This section reports the static permittivity and effective hole mass of 7 crystals with the rock-salt structure. The values were computed at the PBEsol level using VASP.

```
crystal  static relative permittivity  hole mass (mₑ)
RbH                                 8            0.83
RbI                                 5            1.05
TlCl                               20            0.41
LiBr                               12            1.01
RbBr                                5            1.34
SrS                                11            0.49
SrO                                19            0.81
```

A mean static permittivity of 6 is found for the 3 crystals that contain rubidium. The rest of the table gives a mean of 16. Crystals with a higher static permittivity tend to have a smaller effective hole mass. The tendency does not hold for LiBr and RbH. Of the two, LiBr has the higher static permittivity, at 12 compared with 8. Its effective hole mass, however, is larger: 1.01 mₑ compared with 0.83 mₑ.